Listed below are the calculated volume per atom, density and longitudinal speed of sound of 14 crystals that contain nitrogen. The calculations were done with PET-MAD-S 1.6 in UPET. Unlike the other columns, the mean atomic mass does not come from the calculations but simply from the formula.

| crystal | volume per atom (Å³) | density (g/cm³) | mean atomic mass (u) | longitudinal speed of sound (km/s) |
|---|---|---|---|---|
| YTi2AlN4 (P-42m) | 12.9 | 4.30 | 33 | 7.96 |
| HfGeN2 (P4/mmm) | 11.6 | 9.97 | 70 | 6.04 |
| W4MoN5 (Cm) | 10.1 | 14.80 | 90 | 5.83 |
| BeSiN2 (Pca2_1) | 8.5 | 3.17 | 16 | 11.11 |
| AlIn2AsN2 (Cm) | 16.9 | 5.90 | 60 | 5.37 |
| Zr2CN (Pmmm) | 12.7 | 6.84 | 52 | 7.78 |
| Ga6As5N (P31m) | 20.4 | 5.46 | 67 | 5.04 |
| GaIn4N5 (R-3m) | 12.0 | 8.32 | 60 | 6.16 |
| Al2InB3N6 (Cm) | 9.0 | 4.37 | 24 | 8.99 |
| Al2In4As3N3 (Cm) | 19.3 | 5.60 | 65 | 5.05 |
| Sc2B3N5 (C2) | 8.8 | 3.64 | 19 | 9.89 |
| Zr2RuN (P6_3/mmc) | 15.2 | 8.10 | 74 | 6.15 |
| Si2Ge3SnN8 (Pm) | 12.3 | 4.88 | 36 | 7.72 |
| GaInAsN (R3m) | 19.0 | 5.97 | 68 | 4.26 |

In most cases, a higher longitudinal speed of sound goes together with a lower mean atomic mass. The trend does not hold for Zr2RuN and Al2In4As3N3. Although Zr2RuN has the higher longitudinal speed of sound of the two (6.15 km/s against 5.05 km/s), its mean atomic mass is higher than that of Al2In4As3N3 (74 u against 65 u). The comparison of W4MoN5 with Ga6As5N gives a further counterexample. The longitudinal speed of sound is higher for W4MoN5 (5.83 km/s) than for Ga6As5N (5.04 km/s), while the mean atomic mass is higher for W4MoN5 (90 u) than for Ga6As5N (67 u). If the table is split into the 4 crystals that contain arsenic and the others, the mean longitudinal speed of sound is 4.93 km/s for the first group and 7.76 km/s for the second.

Whether all of these crystals can be made is not something these calculations show, and some exist only on paper.